This table collects the shear modulus, bulk modulus, formation energy and elastic constant C44 of 15 crystals that contain silver. The values come from PET-OMat-S calculations carried out in UPET 0.3.1.

| crystal | shear modulus (GPa) | bulk modulus (GPa) | formation energy (eV/atom) | C44 (GPa) |
|---|---|---|---|---|
| LaZnAg (P-6m2) | 16.85 | 50 | -0.35 | 17.7 |
| NiAg (P4/mmm) | 45.29 | 132 | 0.28 | 73.6 |
| MnAl2Ag (P4/mmm) | 57.74 | 110 | -0.19 | 50.8 |
| AgAu2Sn (P4/mmm) | 16.23 | 89 | -0.10 | 21.4 |
| MgHfTlAg (F-43m) | 20.96 | 75 | 0.05 | 34.3 |
| La2CuAg (P4/mmm) | 18.61 | 50 | -0.20 | 19.2 |
| Al2CuAg (P4/mmm) | 20.10 | 92 | -0.06 | 12.4 |
| CrAgS2 (R3m) | 27.99 | 74 | -0.48 | 19.6 |
| Mn3CuAg2 (P3m1) | 36.13 | 84 | 0.26 | 30.2 |
| KAgMo2C2 (P-6m2) | 55.12 | 103 | 0.47 | 37.6 |
| TiAl5AgMo (P4/mmm) | 65.03 | 119 | -0.24 | 80.0 |
| CoCu4Ag2Rh (P4/nmm) | 39.49 | 134 | 0.21 | 73.5 |
| BaAg2Se2 (I4/mmm) | 17.43 | 47 | -0.86 | 12.3 |
| InCoAgPd (P3m1) | 28.67 | 102 | 0.16 | 44.1 |
| Ga2Cu3Ag (P3m1) | 21.22 | 98 | 0.03 | 21.2 |

The bulk modulus and the elastic constant C44 broadly increase together across the table. The trend does not hold for Al2CuAg against MgHfTlAg. Although Al2CuAg has a higher bulk modulus, 92 GPa compared with 75 GPa, its elastic constant C44 of 12.4 GPa is lower than the 34.3 GPa of MgHfTlAg. The elastic constant C44 ranges from 12.3 GPa for BaAg2Se2 to 80.0 GPa for TiAl5AgMo.